The following values of density of states near the Fermi level and surface energy were computed for 9 films with (101) faces that contain silicon. All calculations were performed with PBEsol in VASP.

| crystal | crystal structure | film | DOS within 0.2 eV of the Fermi level (states/eV per atom) | surface energy (J/m²) |
|---|---|---|---|---|
| Ta2Si(101) | I4/mcm | 9.7 Å | 0.8 | 2.86 |
| Nb4CoSi(101) | P4/mcc | 5.8 Å | 1.1 | 2.71 |
| WMoSi4(101) | P4/mmm | 5.9 Å | 0.6 | 2.54 |
| Zr2Si(101) | I4/mcm | 8.2 Å | 0.9 | 2.20 |
| LaMn2Si2(101) | I4/mmm | 11.1 Å | 0.8 | 1.95 |
| TiNiSi4(101) | P4/mmm | 6.3 Å | 0.4 | 1.55 |
| CoNiSi4(101) | P4/mmm | 9.2 Å | 0.2 | 1.52 |
| NiRuSi4(101) | P4/mmm | 12.7 Å | 0.3 | 1.18 |
| NiSi(101) | P4/mmm | 10.1 Å | 0.4 | 0.83 |

On the whole, a higher surface energy is accompanied by a higher density of states near the Fermi level, though some exceptions occur. The trend does not hold for CoNiSi4(101) and NiSi(101): although CoNiSi4(101) has the higher surface energy of the two (1.52 J/m² against 0.83 J/m²), its density of states near the Fermi level of 0.2 states/eV per atom is lower than the 0.4 states/eV per atom of NiSi(101). The density of states near the Fermi level ranges from 0.2 states/eV per atom for CoNiSi4(101) to 1.1 states/eV per atom for Nb4CoSi(101). For the 4 crystals that contain nickel, the density of states near the Fermi level averages 0.3 states/eV per atom. The remaining crystals average 0.8 states/eV per atom.